# Density of states near the Fermi level and mean nearest-neighbour distance for a set of crystals of three elements

The table below lists the density of states near the Fermi level and mean nearest-neighbour distance of 9 crystals of three elements, as calculated with PBEsol in GPAW 26.7.0. Unlike the other columns, the mean atomic mass is obtained from the formula alone and was not calculated.

```
crystal            DOS within 0.2 eV of the Fermi level (states/eV per atom)  mean atomic mass (u)  mean nearest-neighbour distance (Å)
Nb2AlCu (Pmmm)                                                           0.7                 69.09                               2.7131
Ge6SnC (P3m1)                                                            0.1                 70.81                               2.3026
ZrNb3N4 (P-6m2)                                                          0.2                 53.25                               2.1919
NbIr6W (P-6m2)                                                           0.4                178.76                               2.7097
NbGaC2 (P-3m1)                                                           0.1                 46.66                               2.0548
Zn3Pt3Bi2 (Pmm2)                                                         0.4                149.92                               2.6239
HgPbBi2 (P4/mmm)                                                         0.5                206.44                               3.3085
Ag4TeSe5 (I4/m)                                                          0.5                 95.39                               2.7148
RbCo2As2 (I4/mmm)                                                        0.4                 70.64                               2.5201
```

At one end of the range lies HgPbBi2, whose mean nearest-neighbour distance of 3.3085 Å is the largest in the table. At the other end lies NbGaC2, with 2.0548 Å. A tendency can be seen in the table: where the density of states near the Fermi level is higher, the mean nearest-neighbour distance is usually larger too. The trend does not hold for Nb2AlCu and HgPbBi2: although Nb2AlCu has the higher density of states near the Fermi level of the two (0.7 states/eV per atom against 0.5 states/eV per atom), its mean nearest-neighbour distance of 2.7131 Å is smaller than the 3.3085 Å of HgPbBi2.